This table collects calculated electron–phonon coupling constant and lattice parameter a for 6 crystals with the fluorite structure that contain hydrogen, obtained with r2SCAN in the unnamed plane-wave code.

\begin{tabular}{lrr}
\hline
crystal & electron–phonon coupling λ & a (Å) \\
\hline
ScH2 & 0.317 & 4.7630 \\
VH2 & 0.354 & 4.1871 \\
LaH2 & 0.260 & 5.6660 \\
MoH2 & 0.956 & 4.3947 \\
NbH2 & 0.454 & 4.5469 \\
LuH2 & 0.334 & 4.9929 \\
\hline
\end{tabular}

As a tendency, the lattice parameter a and the electron–phonon coupling constant move in opposite directions. The tendency does not hold for MoH2 and VH2. Although MoH2 has a larger lattice parameter a, 4.3947 Å against 4.1871 Å, its electron–phonon coupling constant of 0.956 is larger than the 0.354 of VH2. The electron–phonon coupling constant ranges from 0.260 for LaH2 to 0.956 for MoH2.